## The net spin moment per atom and band gap on the k-point mesh of crystals of space group C2/m that contain oxygen

The net spin moment per atom and band gap on the k-point mesh of 9 crystals of space group C2/m that contain oxygen are shown below. They were computed with VASP at the PBE+U level. A gap below 0.1 eV counts as zero. The mean atomic mass depends only on the formula. The calculations do not affect it. Some of these crystals exist only on paper. Calculations of this kind do not show which of them can be made.

| crystal | net moment per atom (μB) | mean atomic mass (u) | gap on the k-point mesh (eV) |
|---|---|---|---|
| Na3Mn2PdO6 | 0.750 | 31.77 | 0.00 |
| MnFeW2O8 | 0.750 | 50.54 | 3.16 |
| Na7Cr5O12 | 0.542 | 25.54 | 0.87 |
| K2Ta4Fe2O13 | 0.381 | 53.41 | 2.32 |
| K2V6O13 | 0.286 | 28.18 | 0.79 |
| V4In2O9 | 0.267 | 38.49 | 0.34 |
| Na2Ti3CrO9 | 0.133 | 25.70 | 1.18 |
| Ti3VTl2O9 | 0.067 | 49.82 | 1.92 |
| Li3Cr2SbO6 | 0.000 | 28.55 | 1.32 |

These crystals show no clear trend in the mean atomic mass with the net spin moment per atom.